Calculated formation energy, density and volume per atom of crystals of space group Im-3m

For 6 crystals of space group Im-3m we calculated the formation energy, density and volume per atom with r2SCAN+D4, using VASP 6.6.1, and collected the results in the table below. Unlike the other columns, the mean atomic mass does not come from the calculations but from the formula of each crystal.

| crystal | formation energy (eV/atom) | density (g/cm³) | volume per atom (Å³) | mean atomic mass (u) |
|---|---|---|---|---|
| K4Br3Cl | −2.09 | 3.00 | 29.90 | 53.94 |
| AgTe3 | −0.01 | 7.26 | 28.07 | 122.67 |
| K4BrCl3 | −2.16 | 2.57 | 27.62 | 42.83 |
| AgSe3 | 0.04 | 6.86 | 20.86 | 86.20 |
| Se3S | 0.31 | 5.39 | 20.71 | 67.24 |
| SeS3 | 0.47 | 4.01 | 18.11 | 43.79 |

The volume per atom and the formation energy mostly move in opposite directions: a larger volume per atom usually comes with a lower formation energy. K4Br3Cl and K4BrCl3 are an example where the tendency fails: the volume per atom of K4Br3Cl is larger (29.90 Å³ against 27.62 Å³), and still its formation energy, −2.09 eV/atom, is higher than the −2.16 eV/atom found for K4BrCl3. The volume per atom ranges from 18.11 Å³ for SeS3 to 29.90 Å³ for K4Br3Cl. Averaging the volume per atom over the 3 crystals that contain selenium gives 19.89 Å³. The same average over the other crystals gives 28.53 Å³. Compare AgTe3 and K4BrCl3. Their volumes per atom, 28.07 Å³ and 27.62 Å³, are close, while their formation energies are not: −0.01 eV/atom for AgTe3, −2.16 eV/atom for K4BrCl3.